Using SevenNet 0.13.0 and SevenNet-0, we calculated the density and volume per atom for 10 crystals of space group C2/m, and the table shows the results. The mean atomic mass is not a calculated result. It follows directly from each crystal's formula.

```
crystal    mean atomic mass (u)  density (g/cm³)  volume per atom (Å³)
Si3Ge2                       46              3.5                21.565
ScBN2                        21              3.7                 9.428
Ti3VO8                       27              4.2                10.632
Sc3AlN4                      27              4.2                10.744
Na2Cu4S3                     44              4.4                16.693
KNaGa2O4                     33              4.7                11.832
Ge5Sn                        80              5.2                25.817
GdInO3                       64              7.1                14.921
Hf6TaNbC8                    90             12.2                12.228
Hf8C3N3                     108             12.9                13.893
```

Of all the crystals here, Ge5Sn has the largest volume per atom (25.817 Å³) and ScBN2 the smallest (9.428 Å³). Crystals with a higher mean atomic mass tend to have a larger volume per atom as well, though not in every case. Compare Hf6TaNbC8 with Si3Ge2. Hf6TaNbC8 has a higher mean atomic mass, 90 u against 46 u, and still its volume per atom, at 12.228 Å³, is smaller than that of Si3Ge2, at 21.565 Å³. On average, the volume per atom is 11.355 Å³ for the 3 crystals that contain nitrogen and 16.241 Å³ for the others.